Calculated surface energy and mean nearest-neighbour distance of films that contain rubidium

The following table contains surface energy and mean nearest-neighbour distance for 12 films that contain rubidium. The values were calculated with MACE at the MACE-MPA-0 level.

```
crystal,crystal structure,film,surface energy (J/m²),mean nearest-neighbour distance (Å)
CsRbSnBr6(110),F-43m,15.7 Å,0.06,2.9020
RbKIBr(110),P4/mmm,6.9 Å,0.10,3.4939
CsRbI2(11-20),R-3m,5.4 Å,0.15,3.6164
Rb2Se(110),antifluorite,5.7 Å,0.18,3.3864
RbO(010),Immm,11.9 Å,0.27,2.1564
RbPb2AsBr2(11-20),P-6m2,6.4 Å,0.28,3.1395
RbFeS2(001),C2/c,9.5 Å,0.52,2.4263
RbLuSe2(11-20),R-3m,6.2 Å,0.56,2.9129
RbSmS2(11-20),R-3m,6.2 Å,0.65,2.8732
RbZrFeAs2(100),I-4m2,8.4 Å,0.71,2.6999
RbRu2Ge2(010),Fddd,8.0 Å,1.05,2.5982
RbAlO2(010),Pna2_1,11.9 Å,1.06,2.0255
```

Crystals with a larger mean nearest-neighbour distance tend to have a lower surface energy. An exception is formed by RbSmS2(11-20) and RbO(010): the mean nearest-neighbour distance of RbSmS2(11-20) (2.8732 Å) is larger than that of RbO(010) (2.1564 Å), yet its surface energy (0.65 J/m²) is higher than that of RbO(010) (0.27 J/m²). A further exception is given by Rb2Se(110) and CsRbSnBr6(110). The mean nearest-neighbour distance of Rb2Se(110) (3.3864 Å) is larger than that of CsRbSnBr6(110) (2.9020 Å), yet the surface energy of Rb2Se(110) (0.18 J/m²) is higher than that of CsRbSnBr6(110) (0.06 J/m²).